Calculated Sommerfeld coefficient, quasiparticle mass enhancement and maximum instantaneous d-shell moment for elemental crystals

This table lists the Sommerfeld coefficient, quasiparticle mass enhancement and maximum instantaneous d-shell moment of 7 elemental crystals, as calculated with PBEsol+DMFT in w2dynamics 1.1.5 on the bands of Quantum ESPRESSO 7.5. Before these calculations, all structures were relaxed with PBEsol. DMFT describes the paramagnet at 600 K.

| crystal | Sommerfeld coefficient γ (mJ/(K²·mol of atoms)) | mass enhancement | max. instantaneous moment of a d shell (μB) |
|---|---|---|---|
| Mn (bcc) | 12.21 | 2.2 | 2.20 |
| Fe (fcc) | 7.25 | 1.9 | 1.91 |
| Fe (hcp) | 4.22 | 1.5 | 1.85 |
| Mo (fcc) | 3.31 | 1.1 | 1.77 |
| Ti (hcp) | 2.58 | 1.2 | 1.68 |
| Ni (R-3m) | 23.52 | 2.2 | 1.04 |
| Pd (hcp) | 7.58 | 1.3 | 0.73 |

Where the quasiparticle mass enhancement is larger, the Sommerfeld coefficient tends to be larger too. Fe (fcc) and Pd go against this tendency. The quasiparticle mass enhancement of Fe (fcc) is larger (1.9 against 1.3), but its Sommerfeld coefficient is smaller (7.25 mJ/(K²·mol of atoms) against 7.58 mJ/(K²·mol of atoms)).